**Table of mean nearest-neighbour distance, density and formation energy for crystals of space group Cm that contain phosphorus**

Calculations with PBE in VASP 6.6.1 gave the mean nearest-neighbour distance, density and formation energy of the 13 crystals of space group Cm that contain phosphorus listed here. The mean atomic mass came from the formula alone and needed no calculation.

| crystal | mean nearest-neighbour distance (Å) | mean atomic mass (u) | density (g/cm³) | formation energy (eV/atom) |
|---|---|---|---|---|
| Bi2Sb2PClO4 | 2.31 | 79 | 7.0 | -0.930 |
| Al5GaP6 | 2.38 | 33 | 2.6 | -0.590 |
| Al2GaInP4 | 2.40 | 45 | 3.4 | -0.464 |
| Al3Ga2As3P2 | 2.42 | 51 | 3.7 | -0.470 |
| AlInP2 | 2.43 | 51 | 3.6 | -0.424 |
| Ga5InAs5P | 2.47 | 72 | 5.0 | -0.313 |
| AlIn3P4 | 2.48 | 62 | 4.1 | -0.321 |
| GaIn3P4 | 2.48 | 67 | 4.5 | -0.253 |
| GaInAsP | 2.49 | 73 | 4.8 | -0.263 |
| TaNbSbPS2 | 2.51 | 82 | 7.0 | -0.623 |
| AlGa3Sb3P | 2.54 | 79 | 4.8 | -0.198 |
| AlIn4AuAs5P | 2.56 | 91 | 5.5 | -0.164 |
| AlIn4SbAs5P | 2.60 | 84 | 4.9 | -0.145 |

The formation energy ranged from -0.930 eV/atom for Bi2Sb2PClO4 to -0.145 eV/atom for AlIn4SbAs5P. A larger mean nearest-neighbour distance mostly went together with a higher formation energy. An exception was TaNbSbPS2: its mean nearest-neighbour distance of 2.51 Å was larger than the 2.43 Å of AlInP2, yet its formation energy, -0.623 eV/atom, was lower than that of AlInP2, -0.424 eV/atom. The 8 crystals that contain indium had a mean formation energy of -0.293 eV/atom, the others a mean of -0.562 eV/atom. Slightly too low densities were expected, since PBE usually gives volumes slightly larger than measured ones.